**Computed density and mean nearest-neighbour distance for crystals of space group Cm that contain selenium**

Listed below are 11 crystals of space group Cm that contain selenium together with their density and mean nearest-neighbour distance. These values were obtained from Stillinger-Weber calculations in LAMMPS.

| crystal | density (g/cm³) | mean nearest-neighbour distance (Å) |
|---|---|---|
| Hg5Te4Se | 8.1 | 2.7338 |
| Cd5Te3Se2 | 5.8 | 2.6943 |
| Cd4HgTe2Se3 | 6.3 | 2.6630 |
| CdHg2Se3 | 7.4 | 2.6254 |
| ZnCd2TeSe2 | 5.7 | 2.5757 |
| Hg3SeS2 | 7.9 | 2.5507 |
| Cd3SeS2 | 5.2 | 2.5425 |
| Zn3Cd5Se4S4 | 5.1 | 2.4786 |
| ZnCd2Se2S | 5.3 | 2.4595 |
| ZnCdSeS | 5.0 | 2.4319 |
| Zn3SeS2 | 4.5 | 2.3716 |

The data indicate that mean nearest-neighbour distance and density tend to increase together. A larger mean nearest-neighbour distance is mostly accompanied by a higher density. This does not hold for Cd5Te3Se2 and Hg3SeS2. The mean nearest-neighbour distance is 2.6943 Å for Cd5Te3Se2 and 2.5507 Å for Hg3SeS2, whereas the density is 5.8 g/cm³ for Cd5Te3Se2 and 7.9 g/cm³ for Hg3SeS2, so that the density of Cd5Te3Se2 is lower. The mean nearest-neighbour distance ranges from 2.3716 Å for Zn3SeS2 to 2.7338 Å for Hg5Te4Se. Substituting one element by its heavier group neighbours increases the mean nearest-neighbour distance step by step (Zn3SeS2 2.3716 Å, Cd3SeS2 2.5425 Å, Hg3SeS2 2.5507 Å). For Hg3SeS2 and Cd3SeS2, the mean nearest-neighbour distance differs only slightly (2.5507 Å against 2.5425 Å), whereas the density differs markedly (7.9 g/cm³ against 5.2 g/cm³).